Results for point defects in crystals that contain ruthenium: maximum atomic spin moment, change in volume per atom and density of states near the Fermi level

Below are maximum atomic spin moment, change in volume per atom and density of states near the Fermi level for 9 point defects in crystals that contain ruthenium, as obtained from calculations with PBE in VASP 6.6.1.

\begin{tabular}{lrrrrr}
\hline
crystal & crystal structure & defect & max. spin moment of an atom (μB) & change in volume (\%) & DOS within 0.4 eV of the Fermi level (states/eV per atom) \\
\hline
Al4Cu2PtRu & Cmm2 & 6.25\% Fe & 2.819 & -0.3 & 0.196 \\
Ba3ZrRu2O9 & P6\_3/mmc & Sc-doped, cell of 30 atoms & 0.688 & -1.4 & 0.401 \\
Al6Cu2Ru & P-3m1 & Fe-doped, cell of 36 atoms & 0.962 & -0.7 & 0.424 \\
GdRu2Si2 & I4/mmm & 10\% Au & 6.802 & 0.4 & 0.504 \\
IrRu3O8 & Cmmm & Cr-doped, cell of 24 atoms & 2.139 & -1.0 & 0.564 \\
Ti2RuRe & Heusler & V-doped, cell of 32 atoms & 1.735 & 0.2 & 0.641 \\
CoRu2Sn & Heusler & Ag-doped, cell of 32 atoms & 1.971 & 0.8 & 1.276 \\
GaRu3 & P6\_3/mmc & Sn-doped, cell of 24 atoms & 0.303 & 1.8 & 1.336 \\
CoNiRu & P3m1 & 11.1\% Au & 1.682 & 1.5 & 1.450 \\
\hline
\end{tabular}

Change in volume per atom and density of states near the Fermi level tend to move together here. Crystals with a larger change in volume per atom mostly show a higher density of states near the Fermi level. The tendency does not hold for Al4Cu2PtRu with 6.25% Fe compared with Cr-doped IrRu3O8. With change in volume per atom values of -0.3 % and -1.0 %, their densities of states near the Fermi level are 0.196 states/eV per atom and 0.564 states/eV per atom, so the density of states near the Fermi level of Al4Cu2PtRu with 6.25% Fe is lower. Of all entries, Sn-doped GaRu3 shows the largest change in volume per atom (1.8 %) and Sc-doped Ba3ZrRu2O9 the smallest (-1.4 %).